# Calculated minimum direct gap, width of the top valence band and density of crystals that contain cadmium

Calculated values of the minimum direct gap, width of the top valence band and density are given below for 7 crystals that contain cadmium. They were obtained with PBEsol, using the unnamed plane-wave code.

```json
[
  {"crystal": "Al2CdS4 (I-4)", "minimum direct gap (eV)": 2.87, "top valence band width (eV)": 0.5, "density (g/cm³)": 3.2},
  {"crystal": "CdF2 (fluorite)", "minimum direct gap (eV)": 3.43, "top valence band width (eV)": 0.5, "density (g/cm³)": 6.4},
  {"crystal": "Cd2SnO4 (Pbam)", "minimum direct gap (eV)": 0.50, "top valence band width (eV)": 0.5, "density (g/cm³)": 7.7},
  {"crystal": "CdIn2Se4 (P-42m)", "minimum direct gap (eV)": 0.89, "top valence band width (eV)": 0.8, "density (g/cm³)": 5.5},
  {"crystal": "CdGa2Te4 (I-4)", "minimum direct gap (eV)": 1.13, "top valence band width (eV)": 1.1, "density (g/cm³)": 5.8},
  {"crystal": "CdI2 (CdI2 type)", "minimum direct gap (eV)": 2.56, "top valence band width (eV)": 1.5, "density (g/cm³)": 6.2},
  {"crystal": "BaCd2P2 (P-3m1)", "minimum direct gap (eV)": 0.83, "top valence band width (eV)": 1.7, "density (g/cm³)": 5.7}
]
```

The density ranges from 3.2 g/cm³ for Al2CdS4 to 7.7 g/cm³ for Cd2SnO4. The width of the top valence band and the density do not appear to be related in any clear way for the crystals listed here.